Using Quantum ESPRESSO 7.5 at the PBE level, we obtain the defect formation energy and gap between filled and empty levels of 15 point defects in crystals that contain aluminium, listed in the table.

```json
[
  {"crystal": "AlInO3", "crystal structure": "R3c", "defect": "H interstitial, cell of 41 atoms", "defect formation energy (eV)": 1.9, "gap between filled and empty levels (eV)": 0.000},
  {"crystal": "Al2GaInN4", "crystal structure": "Cm", "defect": "Ga vacancy (site 1 of 2), cell of 31 atoms", "defect formation energy (eV)": 6.6, "gap between filled and empty levels (eV)": 0.000},
  {"crystal": "Sc2AlN3", "crystal structure": "P2/m", "defect": "Al-on-Sc antisite (site 2 of 3), cell of 24 atoms", "defect formation energy (eV)": 1.6, "gap between filled and empty levels (eV)": 0.712},
  {"crystal": "GaAlP2", "crystal structure": "P-4m2", "defect": "Al-on-Ga antisite, cell of 32 atoms", "defect formation energy (eV)": -0.4, "gap between filled and empty levels (eV)": 1.650},
  {"crystal": "Al3AsP2", "crystal structure": "P3m1", "defect": "Cu interstitial, cell of 25 atoms", "defect formation energy (eV)": 1.8, "gap between filled and empty levels (eV)": 0.000},
  {"crystal": "Al2Ga3InP6", "crystal structure": "Cm", "defect": "P vacancy (site 6 of 6), cell of 23 atoms", "defect formation energy (eV)": 3.3, "gap between filled and empty levels (eV)": 0.000},
  {"crystal": "AlGa2N3", "crystal structure": "P6_3mc", "defect": "F interstitial, cell of 37 atoms", "defect formation energy (eV)": 0.5, "gap between filled and empty levels (eV)": 0.000},
  {"crystal": "AlGa3As2P2", "crystal structure": "R3m", "defect": "P vacancy (site 2 of 2), cell of 31 atoms", "defect formation energy (eV)": 3.0, "gap between filled and empty levels (eV)": 0.000},
  {"crystal": "Sc4AlN5", "crystal structure": "C2/m", "defect": "Al-on-Sc antisite (site 1 of 2), cell of 30 atoms", "defect formation energy (eV)": 2.0, "gap between filled and empty levels (eV)": 0.451},
  {"crystal": "Al2Ga3InN6", "crystal structure": "P3m1", "defect": "Al-on-Ga antisite (site 1 of 3), cell of 36 atoms", "defect formation energy (eV)": -1.8, "gap between filled and empty levels (eV)": 1.089},
  {"crystal": "Al2Ga4SbAs5", "crystal structure": "P3m1", "defect": "As vacancy (site 1 of 5), cell of 35 atoms", "defect formation energy (eV)": 3.1, "gap between filled and empty levels (eV)": 0.000},
  {"crystal": "Al5Ga3Sb4P4", "crystal structure": "R3m", "defect": "Al vacancy (site 3 of 5), cell of 47 atoms", "defect formation energy (eV)": 2.7, "gap between filled and empty levels (eV)": 0.000},
  {"crystal": "Al4GaP5", "crystal structure": "R3m", "defect": "P vacancy (site 2 of 5), cell of 29 atoms", "defect formation energy (eV)": 3.5, "gap between filled and empty levels (eV)": 0.000},
  {"crystal": "YScAlN3", "crystal structure": "P3m1", "defect": "N vacancy (next to 3 Al and 3 Y), cell of 23 atoms", "defect formation energy (eV)": 3.1, "gap between filled and empty levels (eV)": 0.000},
  {"crystal": "Al4AsP3", "crystal structure": "Amm2", "defect": "Al-on-As antisite, −1% biaxial strain in the (001) plane, cell of 32 atoms", "defect formation energy (eV)": 3.6, "gap between filled and empty levels (eV)": 0.000}
]
```

The defect formation energy spans from −1.8 eV for the Al-on-Ga antisite in Al2Ga3InN6 to 6.6 eV for the Ga vacancy in Al2GaInN4. Sorting by gap between filled and empty levels, we find that the defect formation energy mostly falls as the gap between filled and empty levels rises. The Al-on-Sc antisite in Sc4AlN5 departs from this tendency. Its gap between filled and empty levels is larger than that of the F interstitial in AlGa2N3 (0.451 eV against 0.000 eV), but its defect formation energy is higher (2.0 eV against 0.5 eV). The defect energies refer to neutral defects, with atoms exchanged with the pure elements.